# Results for single layers: ionisation energy and band gap

For 9 single layers, the table reports the ionisation energy and band gap as calculated with LDA in GPAW 26.7.0. Before these calculations, a relaxation with r2SCAN+rVV10 fixed the crystal structures.

| crystal | ionisation energy (eV) | band gap (eV) |
|---|---|---|
| BN | 6.05 | 4.51 |
| PbO | 5.10 | 2.64 |
| TlI | 5.47 | 2.63 |
| PbBr2 | 7.18 | 2.57 |
| SnO | 5.66 | 2.52 |
| GeO | 5.83 | 2.01 |
| CrCl3 | 6.67 | 1.55 |
| NiBr2 | 5.99 | 0.43 |
| ZrI2 | 4.09 | 0.39 |

The band gap and the ionisation energy show no clear relation in this table. A similar band gap does not mean a similar ionisation energy: PbBr2 has 2.57 eV and 7.18 eV, SnO has 2.52 eV and 5.66 eV.